Data on substitution energy, distance to the site's neighbours and maximum gap near the Fermi level for phosphorus-doped crystals

Calculations with r2SCAN in VASP supplied the substitution energy, distance to the site's neighbours and maximum gap near the Fermi level shown here for 7 phosphorus-doped crystals.

| crystal | crystal structure | defect | substitution energy (eV) | mean distance to neighbours (Å) | max. gap near the Fermi level (eV) |
|---|---|---|---|---|---|
| Zn3BeS4 | P3m1 | P-doped, cell of 32 atoms | 2.97 | 2.243 | 3.037 |
| CuAgS | Pnma | P-doped, cell of 24 atoms | 0.60 | 2.331 | 0.356 |
| SiGe | Cm | P-doped, cell of 36 atoms | 0.47 | 2.391 | 0.622 |
| MoS2 | – | P-doped, sheet, cell of 36 atoms | 2.09 | 2.402 | 1.488 |
| Zn2Cd4Se3S3 | P3m1 | P-doped, cell of 36 atoms | 2.56 | 2.490 | 1.124 |
| PbSbS2Br | C2/m | P-doped, cell of 30 atoms | 1.79 | 2.755 | 1.041 |
| PbSe | rock salt | P-doped, cell of 32 atoms | 2.07 | 2.957 | 0.482 |

Across the table, maximum gap near the Fermi level mostly increases along with substitution energy, so a higher substitution energy tends to mean a larger maximum gap near the Fermi level. For P-doped CuAgS (substitution energy 0.60 eV, maximum gap near the Fermi level 0.356 eV) and P-doped SiGe (substitution energy 0.47 eV, maximum gap near the Fermi level 0.622 eV), the tendency fails: the higher substitution energy belongs to P-doped CuAgS, yet its maximum gap near the Fermi level is smaller. P-doped Zn3BeS4 has the highest substitution energy in the table, at 2.97 eV, and P-doped SiGe the lowest, at 0.47 eV.